Comparing crystals of space group P6_3/mmc by band gaps

The following table holds results for 7 crystals of space group P6_3/mmc, namely their band gaps. These were computed with r2SCAN in GPAW 26.7.0. Before these calculations, the structures had been relaxed with a different method, PBE. The mean atomic mass is taken from the formula of each crystal and does not come from the calculations.

| crystal | mean atomic mass (u) | band gap (eV) |
|---|---|---|
| Ta3AlC2 | 99 | 0.000 |
| CsInCl3 | 71 | 0.000 |
| Zn4GaInO7 | 43 | 1.382 |
| Li3Bi | 57 | 0.790 |
| Li3P | 13 | 1.111 |
| Li3As | 24 | 1.054 |
| Li3Sb | 36 | 0.846 |

A steady fall in the band gap is seen in the series Li3P 1.111 eV, Li3As 1.054 eV, Li3Sb 0.846 eV, Li3Bi 0.790 eV, where one element is replaced by the next one down its group. As a general tendency, the band gap and the mean atomic mass move in opposite directions: crystals whose band gap is larger usually have a lower mean atomic mass. This does not hold for Zn4GaInO7 and Li3As. Although Zn4GaInO7 has the larger band gap of the two (1.382 eV against 1.054 eV), its mean atomic mass is higher, at 43 u against 24 u. Taken together, the 4 crystals in the table that contain lithium have a mean band gap of 0.950 eV. For the other crystals, the mean is 0.461 eV.